We calculated the bulk modulus, mean nearest-neighbour distance and Young's modulus of 15 crystals that contain oxygen with rigid-ion Morse, using LAMMPS, and collect the values below.

| crystal | bulk modulus (GPa) | mean nearest-neighbour distance (Å) | Young's modulus (GPa) |
|---|---|---|---|
| Si3Ge2O10 (Imm2) | 64.48 | 1.630 | 68 |
| Mg3CoO4 (Pm) | 116.89 | 1.983 | 83 |
| BaSrZn2O4 (Amm2) | 90.88 | 2.135 | 102 |
| BaSiO3 (Amm2) | 91.90 | 1.851 | 127 |
| Li2Al2SiGe3O12 (P1) | 112.69 | 1.716 | 134 |
| Mg4SiSnO8 (F-43m) | 149.39 | 1.850 | 153 |
| ZrTi2SnO8 (I-4) | 173.20 | 1.864 | 162 |
| CaZn3O4 (Pm-3m) | 150.36 | 2.197 | 225 |
| Al2O3 (C2/m) | 218.32 | 1.743 | 247 |
| Sr2SiGeO6 (P4/mmm) | 207.51 | 2.030 | 255 |
| Al2SiO5 (P-1) | 205.69 | 1.695 | 289 |
| Ca2SiGeO6 (Fm-3m) | 224.39 | 1.985 | 295 |
| ZrSiO4 (Cmmm) | 286.20 | 1.846 | 310 |
| ZrSi2GeO8 (C2/m) | 292.04 | 1.818 | 349 |
| TiSiGe2O8 (Pmmn) | 271.70 | 1.864 | 377 |

Knowing the Young's modulus of a crystal here says little about its mean nearest-neighbour distance. It remains open from these calculations whether all of the crystals can be made, since some exist only on paper.